For 15 point defects in crystals that contain oxygen we calculated the gap between filled and empty levels, maximum atomic spin moment and distance to the site's neighbours with r2SCAN in the unnamed code, and the results are gathered in the table below.

<table>
<tr><th>crystal</th><th>crystal structure</th><th>defect</th><th>gap between filled and empty levels (eV)</th><th>max. spin moment of an atom (μB)</th><th>mean distance to neighbours (Å)</th></tr>
<tr><td>Na2CO3</td><td>C2/m</td><td>25% B</td><td>0.165</td><td>0.2</td><td>1.354</td></tr>
<tr><td>GeO2</td><td>P4_12_12</td><td>Ni-doped, cell of 24 atoms</td><td>0.777</td><td>2.1</td><td>1.786</td></tr>
<tr><td>NaReO4</td><td>I4_1/a</td><td>12.5% N</td><td>0.821</td><td>0.5</td><td>1.792</td></tr>
<tr><td>In2Si2O7</td><td>Fd-3m</td><td>Zn-doped, cell of 44 atoms</td><td>0.000</td><td>0.1</td><td>1.920</td></tr>
<tr><td>MgO2</td><td>Pa-3</td><td>Li-doped, cell of 48 atoms</td><td>0.000</td><td>0.1</td><td>2.105</td></tr>
<tr><td>Hf3TiO8</td><td>P-43m</td><td>Y-doped, cell of 48 atoms</td><td>0.000</td><td>0.0</td><td>2.120</td></tr>
<tr><td>SiSn6O8</td><td>F-43m</td><td>8.33% Bi</td><td>0.000</td><td>0.1</td><td>2.170</td></tr>
<tr><td>LuScAl2O6</td><td>P-3m1</td><td>Cl-doped, cell of 30 atoms</td><td>0.000</td><td>0.2</td><td>2.188</td></tr>
<tr><td>GeNi2O4</td><td>spinel</td><td>Sb-doped, cell of 28 atoms</td><td>0.000</td><td>1.7</td><td>2.240</td></tr>
<tr><td>In2O3</td><td>R-3c</td><td>6.25% Li</td><td>0.000</td><td>0.2</td><td>2.246</td></tr>
<tr><td>HfO2</td><td>P2_1/c</td><td>25% Cd</td><td>0.000</td><td>0.5</td><td>2.296</td></tr>
<tr><td>Sc2O3</td><td>R-3c</td><td>3.57% Pb</td><td>0.567</td><td>0.2</td><td>2.326</td></tr>
<tr><td>BaZrO3</td><td>I4/mcm</td><td>La-doped, cell of 30 atoms</td><td>0.000</td><td>0.2</td><td>2.337</td></tr>
<tr><td>CaMoO4</td><td>I4_1/a</td><td>Na-doped, cell of 48 atoms</td><td>0.000</td><td>0.1</td><td>2.505</td></tr>
<tr><td>Sr3V2O8</td><td>R-3m</td><td>8.33% In</td><td>0.580</td><td>0.3</td><td>2.736</td></tr>
</table>

Knowing the distance to the site's neighbours of a crystal here does not tell you much about its gap between filled and empty levels, since the two are not related in any obvious way. Looking at the distance to the site's neighbours, the values span from 1.354 Å for Na2CO3 with 25% B to 2.736 Å for Sr3V2O8 with 8.33% In. A similar distance to the site's neighbours does not guarantee a similar gap between filled and empty levels, as HfO2 with 25% Cd and Sc2O3 with 3.57% Pb show. Their distance to the site's neighbours values are 2.296 Å and 2.326 Å, but their gap between filled and empty levels values are 0.000 eV and 0.567 eV.